**Computed elastic constant C12 and longitudinal speed of sound for crystals of four elements**

We report here the elastic constant C12 and longitudinal speed of sound of 11 crystals of four elements, each calculated with PET-OMat-S in UPET.

```
crystal      structure  C12 (GPa)  longitudinal speed of sound (km/s)
SrLi4Se2I2      P4/mmm      14.75                               3.293
In2AgAsSe2       I-4m2      23.45                               3.548
RbSr3AsSe2      P4/mmm       5.10                               3.635
Mg4ZnHgAs4        P3m1      45.06                               3.936
AlIn2Sb2P         P3m1      29.76                               3.993
Ta3Co3RuGe          R3     179.25                               4.381
MnFeCoSn         F-43m     136.80                               5.323
MnZnAlCu          P4mm      57.19                               5.380
AlGa2AsP2         P3m1      42.47                               5.845
Ti2TaAl12Mo     P4/mmm      98.57                               6.978
ZrNbCN            P3m1     140.85                               7.486
```

There is a clear tendency for the longitudinal speed of sound to be higher in crystals whose elastic constant C12 is higher. Exceptions do occur. Ta3Co3RuGe has a higher elastic constant C12 than AlGa2AsP2 (179.25 GPa against 42.47 GPa), yet its longitudinal speed of sound is lower (4.381 km/s against 5.845 km/s). Ta3Co3RuGe shows the highest elastic constant C12 in the set, 179.25 GPa, and RbSr3AsSe2 the lowest, 5.10 GPa. Of the crystals in the table, 3 contain selenium. Their mean elastic constant C12 is 14.43 GPa, whereas that of the others is 91.24 GPa.